None of the values below were measured. The mean nearest-neighbour distance and surface energy of these 7 films with (11-20) faces were calculated with PET-OMat-S+D3(BJ) in UPET.

| crystal | crystal structure | film | mean nearest-neighbour distance (Å) | surface energy (J/m²) |
|---|---|---|---|---|
| MgSiN2(11-20) | P3m1 | 9.3 Å | 1.770 | 1.268 |
| AlGa2In2P5(11-20) | R3m | 4.0 Å | 2.371 | 0.755 |
| GaInSb2(11-20) | R3m | 4.5 Å | 2.688 | 0.502 |
| Mg3HgTe2S2(11-20) | P3m1 | 10.8 Å | 2.522 | 0.368 |
| Cd2HgTe2Se(11-20) | P3m1 | 6.8 Å | 2.720 | 0.349 |
| RbKCl2(11-20) | R-3m | 6.8 Å | 3.143 | 0.340 |
| ZnCdTe2(11-20) | P3m1 | 11.3 Å | 2.687 | 0.332 |

RbKCl2(11-20) tops the list for mean nearest-neighbour distance with 3.143 Å, while MgSiN2(11-20) comes last with 1.770 Å. By and large, the larger the mean nearest-neighbour distance, the lower the surface energy. Not every pair fits. With a mean nearest-neighbour distance of 2.720 Å, Cd2HgTe2Se(11-20) is ahead of ZnCdTe2(11-20) at 2.687 Å, but its surface energy of 0.349 J/m² is higher than the 0.332 J/m² of ZnCdTe2(11-20).